The Debye temperature and elastic constant C13 of 9 crystals of space group R-3m were computed with PET-OMat-S in UPET. The table collects the results.

| crystal | elastic Debye temperature (K) | C13 (GPa) |
|---|---|---|
| ZrTi4N5 | 774.51 | 180 |
| FePtSi4 | 354.02 | 123 |
| Zr2PN | 545.70 | 118 |
| Hf2Ni3S2 | 314.59 | 104 |
| ZrSi3Ge2N8 | 855.69 | 90 |
| CuSbS2 | 161.05 | 59 |
| BaHfAs2 | 252.39 | 47 |
| GeSn4Te5 | 195.49 | 33 |
| BaCoF6 | 270.83 | 27 |

- ZrTi4N5 has the highest elastic constant C13, at 180 GPa, and BaCoF6 the lowest, at 27 GPa.
- There is a tendency for the elastic constant C13 to increase with the Debye temperature.
- The tendency does not hold for ZrSi3Ge2N8 and FePtSi4. Although the Debye temperature of ZrSi3Ge2N8 is higher (855.69 K against 354.02 K), its elastic constant C13 is lower (90 GPa against 123 GPa).
- The 3 crystals that contain zirconium have a mean elastic constant C13 of 129 GPa. The others have a mean of 66 GPa.